The table lists the work function, surface energy and mean nearest-neighbour distance of 14 films that contain lithium, calculated with PBE in Quantum ESPRESSO 7.5.

```
crystal         crystal structure    film  work function (eV)  surface energy (J/m²)  mean nearest-neighbour distance (Å)
LiAg2(0001)                 P-3m1   6.9 Å                4.19                  0.567                               2.7317
LiFeF4(100)                  Cmmm   9.7 Å                7.94                  1.364                               1.8795
LiSc2Pt(110)              Heusler   7.0 Å                3.56                  1.239                               2.7869
Li5Sn2(0001)                 R-3m   6.6 Å                2.79                  0.670                               2.7155
LiSc2Ga2(100)              P4/mbm   6.9 Å                3.40                  1.360                               2.7088
LiFeAs(100)                P4/nmm   7.6 Å                4.13                  1.105                               2.4169
LiMg2(0001)              P6_3/mmc   7.6 Å                3.80                  0.661                               3.1018
LiCoO2(11-20)                R-3m   8.5 Å                4.41                  2.087                               1.9134
Li2SnPb(110)              Heusler   9.9 Å                3.50                  0.451                               3.0021
Li2AlPd(110)                F-43m  10.8 Å                3.78                  0.954                               2.5647
LiAg(001)                I4_1/amd   7.5 Å                3.35                  0.681                               2.7823
LiCuPd2(110)              Heusler   6.4 Å                4.53                  1.210                               2.5476
LiNiO2(001)              I4_1/amd   4.2 Å                5.36                  1.164                               1.9525
Li2NiAuO4(100)              I-4m2   8.6 Å                5.04                  0.108                               1.9747
```

Of all entries, LiMg2(0001) has the largest mean nearest-neighbour distance, at 3.1018 Å, and LiFeF4(100) the smallest, at 1.8795 Å. As the mean nearest-neighbour distance rises, the work function mostly drops, though not in every case. Compare LiMg2(0001) and Li5Sn2(0001): LiMg2(0001) has the larger mean nearest-neighbour distance, 3.1018 Å against 2.7155 Å, yet its work function of 3.80 eV is larger than the 2.79 eV found for Li5Sn2(0001). LiFeF4(100) and LiCoO2(11-20) have nearly the same mean nearest-neighbour distance (1.8795 Å and 1.9134 Å) but clearly different work functions (7.94 eV and 4.41 eV).